# The effective hole mass, effective electron mass and minimum direct gap of crystals of three elements

Calculations with PBEsol in Elk give the effective hole mass, effective electron mass and minimum direct gap of the 7 crystals of three elements listed below. Unlike the other columns, the mean atomic mass comes from the chemical formula, not from the calculations.

```json
[
  {"crystal": "TiNiSi", "structure": "half-Heusler", "hole mass (mₑ)": 1.1, "electron mass (mₑ)": 0.874, "mean atomic mass (u)": 44.88, "minimum direct gap (eV)": 1.29},
  {"crystal": "TiCoBi", "structure": "half-Heusler", "hole mass (mₑ)": 0.7, "electron mass (mₑ)": 2.027, "mean atomic mass (u)": 105.26, "minimum direct gap (eV)": 1.64},
  {"crystal": "ScIn2N3", "structure": "P-3m1", "hole mass (mₑ)": 0.4, "electron mass (mₑ)": 0.157, "mean atomic mass (u)": 52.77, "minimum direct gap (eV)": 1.19},
  {"crystal": "ZrPtGe", "structure": "half-Heusler", "hole mass (mₑ)": 0.4, "electron mass (mₑ)": 1.103, "mean atomic mass (u)": 119.64, "minimum direct gap (eV)": 1.87},
  {"crystal": "AlGa3P4", "structure": "P-43m", "hole mass (mₑ)": 0.2, "electron mass (mₑ)": 0.313, "mean atomic mass (u)": 45.01, "minimum direct gap (eV)": 1.52},
  {"crystal": "CaZn2P2", "structure": "P-3m1", "hole mass (mₑ)": 0.2, "electron mass (mₑ)": 0.323, "mean atomic mass (u)": 46.56, "minimum direct gap (eV)": 1.02},
  {"crystal": "Mg3Ag2Se4", "structure": "P-43m", "hole mass (mₑ)": 0.2, "electron mass (mₑ)": 0.080, "mean atomic mass (u)": 67.17, "minimum direct gap (eV)": 0.70}
]
```

In general, the minimum direct gap is larger where the effective electron mass is larger, though not in every case. Compare TiNiSi with AlGa3P4: a larger effective electron mass for TiNiSi (0.874 mₑ against 0.313 mₑ) comes with a smaller minimum direct gap (1.29 eV against 1.52 eV).